# Crystals of space group C2/m: band gap and volume per atom

The table lists band gap and volume per atom for 6 crystals of space group C2/m, calculated with r2SCAN+D3(BJ) in the unnamed plane-wave code. The mean atomic mass is not a calculated result. It follows from the formula.

| crystal | band gap (eV) | mean atomic mass (u) | volume per atom (Å³) |
|---|---|---|---|
| CuIr | 0.00 | 127.9 | 13.479 |
| Sb2Te3 | 0.36 | 125.3 | 33.237 |
| Sb2Se3 | 0.81 | 96.1 | 28.110 |
| Sb2S3 | 1.37 | 67.9 | 25.527 |
| HfTiS4 | 0.55 | 59.1 | 20.747 |
| AsS2 | 1.22 | 46.3 | 21.439 |

Crystals with a higher mean atomic mass mostly have a smaller band gap. Sb2Se3 and HfTiS4 go against this: Sb2Se3 has the higher mean atomic mass (96.1 u against 59.1 u), yet its band gap is larger, 0.81 eV against 0.55 eV. Averaged over the 3 crystals that contain sulfur, the band gap is 1.05 eV. The remaining entries average 0.39 eV.